Calculated with PET-OMat-S in UPET, the transverse speed of sound, longitudinal speed of sound, Young's modulus and volume per atom of 15 crystals of space group C2/m that contain phosphorus are summarized in the following table.

```
crystal    transverse speed of sound (km/s)  longitudinal speed of sound (km/s)  Young's modulus (GPa)  volume per atom (Å³)
Ru3OsP8                                 4.4                               7.317                 326.09                14.792
RuOs3P8                                 3.9                               6.619                 320.63                14.909
TaAsP                                   2.9                               5.040                 192.56                17.403
TaNb3P4                                 2.8                               5.743                 153.39                16.533
TaNb2P3                                 2.6                               5.497                 146.07                16.257
NiSnP2O8                                3.7                               6.133                 144.47                11.679
TaNb4P5                                 2.6                               5.659                 134.41                16.593
CaBe2AsP                                3.9                               6.597                 121.29                16.969
SrCaZn4P4                               3.1                               5.301                 102.13                20.201
Ni3P2Cl2                                2.5                               5.117                  82.92                15.141
YGaInP3                                 2.5                               4.879                  82.81                20.752
Au2As2P                                 1.6                               3.286                  58.08                22.121
Al3In5P8                                2.1                               4.424                  54.93                19.997
LiPSe2                                  1.8                               3.064                  31.15                21.593
Na7Ag2P3                                2.0                               3.903                  18.54                37.295
```

Crystals with a higher longitudinal speed of sound tend to have a higher transverse speed of sound as well. One departure from this trend involves TaNb2P3 and TaAsP: although the longitudinal speed of sound of TaNb2P3 is higher (5.497 km/s versus 5.040 km/s), its transverse speed of sound, 2.6 km/s, is lower than that of TaAsP, 2.9 km/s. Ru3OsP8 shows the highest transverse speed of sound in the set, 4.4 km/s, and Au2As2P the lowest, 1.6 km/s.